### Calculated maximum shift of a host atom, defect formation energy and density of states near the Fermi level for point defects in crystals that contain sulfur

The table below lists maximum shift of a host atom, defect formation energy and density of states near the Fermi level for 8 point defects in crystals that contain sulfur. These are calculated values, obtained with PBE using Quantum ESPRESSO 7.5.

```
crystal,crystal structure,defect,max. shift of a host atom (Å),defect formation energy (eV),DOS within 0.4 eV of the Fermi level (states/eV per atom)
Cd2SeS,R-3m,"Cd interstitial, cell of 29 atoms",0.497,1.330,0.110
TiSnSeS3,Ima2,"Sn vacancy, cell of 23 atoms",2.144,2.338,0.241
In2SN,R-3m,"S-on-N antisite, cell of 28 atoms",0.227,-1.024,0.259
CuS,P6_3/mmc,"Cu vacancy (3-fold site), cell of 35 atoms",0.065,0.325,0.393
Nb3S4,P6_3/m,"Nb interstitial, cell of 29 atoms",0.234,2.151,0.432
Cr2CuS4,spinel,"Cr vacancy, cell of 27 atoms",0.166,3.667,0.480
TiCrS4,Cmmm,"Ti vacancy, cell of 23 atoms",0.220,6.268,0.604
V3S4,P6_3/m,"S vacancy (6-fold site), cell of 27 atoms",0.067,2.389,0.648
```

The S vacancy in V3S4 has the highest density of states near the Fermi level, at 0.648 states/eV per atom, while the Cd interstitial in Cd2SeS has the lowest, at 0.110 states/eV per atom. In most cases, a crystal whose maximum shift of a host atom is larger has a density of states near the Fermi level that is lower. The Ti vacancy in TiCrS4 and the Cu vacancy in CuS are a case where the trend breaks. Although the Ti vacancy in TiCrS4 has the larger maximum shift of a host atom, at 0.220 Å versus 0.065 Å, its density of states near the Fermi level is higher, at 0.604 states/eV per atom versus 0.393 states/eV per atom. All defects here are neutral. Their energies refer to atoms exchanged with the pure elements.